# Computed work function and density of states near the Fermi level of films with (001) faces

The table below lists the work function and density of states near the Fermi level of 8 films with (001) faces. All values were calculated with RPBE in SIESTA 5.4.2. A separate relaxation with PBE supplied the crystal structures.

```
crystal        crystal structure                    film  work function (eV)  DOS within 0.2 eV of the Fermi level (states/eV per atom)
Zn2InTe3(001)                  –  9 Å, Zn at the surface                 4.1                                                       0.35
SrAg2Hg(001)                Cmcm                  15.1 Å                 3.0                                                       0.41
PdSe2(001)                  Pa-3                   9.4 Å                 4.7                                                       0.41
HfTi2N3(001)                Immm                  18.5 Å                 2.9                                                       0.42
LaMnSi2(001)                Cmcm                   4.0 Å                 3.1                                                       0.58
Al2Co(001)                  P2/m                  12.7 Å                 4.1                                                       0.60
WMo6(001)                   C2/m                  15.7 Å                 3.1                                                       0.78
Fe(001)                      bcc                  11.3 Å                 3.2                                                       0.95
```

The work function and the density of states near the Fermi level show no clear relation in this table. Among these crystals, Fe(001) reaches the highest density of states near the Fermi level. The crystal with the lowest density of states near the Fermi level is Zn2InTe3(001).